## Table: defect formation energy and gap between filled and empty levels of point defects in crystals that contain oxygen

Values of defect formation energy and gap between filled and empty levels were calculated for 15 point defects in crystals that contain oxygen using r2SCAN in the unnamed code and are tabulated here.

```
crystal	crystal structure	defect	defect formation energy (eV)	gap between filled and empty levels (eV)
LuGaIn2O6	R3	In-on-Ga antisite, cell of 40 atoms	0.61	2.723
Zn5CdO6	P3m1	O vacancy (site 6 of 6), cell of 35 atoms	4.24	0.606
InCu7O4	C2/m	In-on-Cu antisite (site 2 of 4), cell of 36 atoms	0.00	0.332
Mg3Zn5O8	Cm	Mg-on-Zn antisite (site 2 of 4), cell of 32 atoms	-2.46	2.269
MgZn2O3	Pmm2	Zn vacancy (site 1 of 3), cell of 23 atoms	6.22	0.000
Mg2Zn5O7	R3m	Li interstitial, cell of 43 atoms	-0.15	0.000
Mg2ZnO3	P-3m1	O vacancy (next to 6 Mg), cell of 23 atoms	7.33	1.565
SiGe3O8	P2/m	Ge vacancy (site 2 of 2), cell of 47 atoms	12.42	0.230
LaBi2ClO4	P4/mmm	Cl interstitial, cell of 33 atoms	2.70	0.000
Ba2TaAlO6	P4/mmm	Ba vacancy, cell of 39 atoms	8.93	0.000
Sc2AlGaO6	Cm	H interstitial, cell of 31 atoms	1.80	0.000
Sc2O3	Ia-3	Sc vacancy (site 1 of 2), cell of 39 atoms	14.67	0.339
ZrO2	P4_2/nmc	Li interstitial, cell of 49 atoms	1.75	0.000
HfSiO4	I4_1/amd	Si-on-Hf antisite, cell of 36 atoms	7.35	4.091
Cd6SnO8	Fm-3m	O vacancy (5-fold site), cell of 29 atoms	3.77	0.000
```

Knowing the gap between filled and empty levels of a crystal here says little about its defect formation energy.

The energies refer to neutral defects and to exchange of atoms with the pure elements.